**Density of states near the Fermi level and work function for a set of films with (110) faces**

Below are 12 films with (110) faces with their density of states near the Fermi level and work function. The values come from PBEsol calculations run in SIESTA. The structures come from an earlier relaxation with PBE.

| crystal | crystal structure | film | DOS within 0.2 eV of the Fermi level (states/eV per atom) | work function (eV) |
|---|---|---|---|---|
| HfTi2CN2(110) | I4/mmm | 6.6 Å | 0.288 | 3.0 |
| NiPdSi(110) | half-Heusler | 7.8 Å | 0.617 | 4.8 |
| TaNi2(110) | I4/mmm | 9.0 Å | 0.621 | 4.4 |
| TiTaSi4(110) | F222 | 4.2 Å | 0.717 | 4.0 |
| BeCo(110) | CsCl type | 5.5 Å | 1.121 | 5.0 |
| LiAl2Ni(110) | Heusler | 8.3 Å | 0.394 | 3.4 |
| ZrSi2(110) | Fddd | 6.6 Å | 0.584 | 3.6 |
| MnInNi2(110) | Heusler | 8.6 Å | 0.656 | 4.3 |
| Ti2AlCu(110) | Pmmm | 4.7 Å | 1.384 | 4.3 |
| ScSe(110) | – | 12 Å, Se at the surface | 0.566 | 3.0 |
| Tl2WCl6(110) | Fm-3m | 14.2 Å | 1.220 | 4.6 |
| NbW6(110) | C2/m | 13.2 Å | 0.622 | 4.3 |

At one end of the density of states near the Fermi level column stands Ti2AlCu(110) with 1.384 states/eV per atom. At the other end stands HfTi2CN2(110) with 0.288 states/eV per atom. In most pairs of crystals, the one with the higher density of states near the Fermi level also has the larger work function. TiTaSi4(110) and NiPdSi(110) go against this. Although TiTaSi4(110) has the higher density of states near the Fermi level of the two (0.717 states/eV per atom and 0.617 states/eV per atom), its work function of 4.0 eV is smaller than the 4.8 eV of NiPdSi(110).